### Computed band gaps for crystals that contain sulfur

Here are the band gaps I calculated for 7 crystals that contain sulfur, using LDA as implemented in CP2K. I should add that the structures used here had already been relaxed with r2SCAN+rVV10. Unlike the other columns, the mean atomic mass was not calculated but simply taken from the formula.

```json
[
  {"crystal": "H2C9S2I2N2", "structure": "P-1", "mean atomic mass (u)": 26.8, "band gap (eV)": 1.35},
  {"crystal": "Ge4TeSeS2", "structure": "Pm", "mean atomic mass (u)": 70.2, "band gap (eV)": 0.71},
  {"crystal": "GeSnSeS", "structure": "Pm", "mean atomic mass (u)": 75.6, "band gap (eV)": 0.60},
  {"crystal": "Sn4TeSeS2", "structure": "Pm", "mean atomic mass (u)": 93.2, "band gap (eV)": 0.40},
  {"crystal": "Pb4TeSeS2", "structure": "Pm", "mean atomic mass (u)": 137.4, "band gap (eV)": 0.39},
  {"crystal": "Cd4TeSeS2", "structure": "P4mm", "mean atomic mass (u)": 90.0, "band gap (eV)": 0.00},
  {"crystal": "Ga4Te3S3", "structure": "C2/m", "mean atomic mass (u)": 75.8, "band gap (eV)": 0.00}
]
```

Take Ge4TeSeS2 0.71 eV, Sn4TeSeS2 0.40 eV, Pb4TeSeS2 0.39 eV, where one element moves down its group and the rest stay the same. The band gap goes down at every step. The band gap and the mean atomic mass broadly run against each other here, so that a larger band gap usually comes with a lower mean atomic mass. Not every pair fits, though. Sn4TeSeS2 has a band gap of 0.40 eV and Ga4Te3S3 one of 0.00 eV, so Sn4TeSeS2 is the one with the larger band gap, and still its mean atomic mass of 93.2 u is higher than the 75.8 u of Ga4Te3S3. Band gaps calculated with LDA are usually smaller than the measured ones.